Log entry, films with (110) faces: work function, mean nearest-neighbour distance and density of states near the Fermi level

We ran PBEsol calculations in SIESTA on 10 films with (110) faces and collected their work function, mean nearest-neighbour distance and density of states near the Fermi level in the table below.

\begin{tabular}{lrrrrr}
\hline
crystal & crystal structure & film & work function (eV) & mean nearest-neighbour distance (Å) & DOS within 0.2 eV of the Fermi level (states/eV per atom) \\
\hline
Ga2In3N5(110) & – & 8 Å, Ga at the surface & 5.226 & 2.17 & 0.3 \\
CdO(110) & rock salt & 6.6 Å & 4.818 & 2.25 & 0.2 \\
FeRu2Si(110) & Heusler & 6.3 Å & 4.692 & 2.49 & 1.0 \\
ZnCu(110) & CsCl type & 10.3 Å & 4.486 & 2.50 & 0.3 \\
Ni2CuPt(110) & – & 8 Å, Cu at the surface & 4.387 & 2.46 & 1.5 \\
Cu(110) & fcc & 8.9 Å & 4.198 & 2.47 & 0.3 \\
Fe3Ni2(110) & – & 8 Å, Fe at the surface & 4.131 & 2.33 & 1.1 \\
LiIn(110) & CsCl type & 4.7 Å & 3.225 & 2.97 & 0.3 \\
ScAg(110) & – & 7 Å, Sc at the surface & 3.083 & 2.86 & 1.2 \\
Ca(110) & – & 10 Å, Ca at the surface & 1.581 & 3.70 & 1.0 \\
\hline
\end{tabular}

The work function ranges from 1.581 eV for Ca(110) up to 5.226 eV for Ga2In3N5(110). There is a rough trend in the table: a larger work function mostly comes with a smaller mean nearest-neighbour distance.

An exception to watch for is FeRu2Si(110). Its work function of 4.692 eV is above the 4.131 eV of Fe3Ni2(110), and still its mean nearest-neighbour distance (2.49 Å) is larger than that of Fe3Ni2(110) (2.33 Å). ZnCu(110) and Cu(110) likewise do not follow the tendency. Although ZnCu(110) has the larger work function of the two (4.486 eV versus 4.198 eV), ZnCu(110) has a larger mean nearest-neighbour distance, with 2.50 Å versus 2.47 Å for Cu(110).